**Calculated density of states near the Fermi level and net spin moment per atom for crystals of space group R-3m**

We calculated the density of states near the Fermi level and net spin moment per atom of 8 crystals of space group R-3m with PW91. The runs were done in SIESTA 5.4.2. The table below collects the results.

| crystal | DOS within 0.2 eV of the Fermi level (states/eV per atom) | net moment per atom (μB) |
|---|---|---|
| CoPd | 1.15 | 1.1 |
| MnPd | 0.70 | 2.2 |
| FePd | 0.93 | 1.6 |
| FeNi | 0.91 | 1.7 |
| NiPd | 1.62 | 0.5 |
| Co3Cu3Sn2 | 0.68 | 0.4 |
| CoRh | 1.45 | 1.2 |
| MgCuO2 | 0.78 | 0.2 |

Knowing the density of states near the Fermi level of a crystal here does not indicate its net spin moment per atom in any clear way. At 2.2 μB, MnPd shows the largest net spin moment per atom of the set. MgCuO2 shows the smallest, with 0.2 μB.